## Point defects in crystals that contain oxygen: gap between filled and empty levels and substitution energy

The table below lists the gap between filled and empty levels and substitution energy of 9 point defects in crystals that contain oxygen, calculated with HSE06 in the unnamed code.

| crystal | crystal structure | defect | gap between filled and empty levels (eV) | substitution energy (eV) |
|---|---|---|---|---|
| BaTiO3 | R3m | Lu-doped, cell of 45 atoms | 0.000 | 0.27 |
| SrBi2O6 | P-31m | Se-doped, cell of 27 atoms | 1.613 | 2.23 |
| GeO2 | P3_121 | Li-doped, cell of 27 atoms | 1.824 | 7.07 |
| LiTaO3 | R3c | P-doped, cell of 40 atoms | 1.839 | 7.73 |
| SiO2 | P4_2/mnm | Re-doped, cell of 48 atoms | 1.920 | 6.36 |
| LiNbO3 | R3c | La-doped, cell of 40 atoms | 2.176 | 4.82 |
| ZrO2 | P4_2/nmc | Ru-doped, cell of 48 atoms | 2.416 | 8.68 |
| CaWO4 | I4_1/a | Mg-doped, cell of 24 atoms | 5.537 | 2.31 |
| Y2O3 | C2/m | Lu-doped, cell of 30 atoms | 5.627 | 0.17 |

The gap between filled and empty levels and the substitution energy show no clear relation in this table. The largest gap between filled and empty levels in the table belongs to Lu-doped Y2O3, with 5.627 eV. The smallest belongs to Lu-doped BaTiO3, with 0.000 eV. The defect energies are for neutral defects, with atoms exchanged with the pure elements.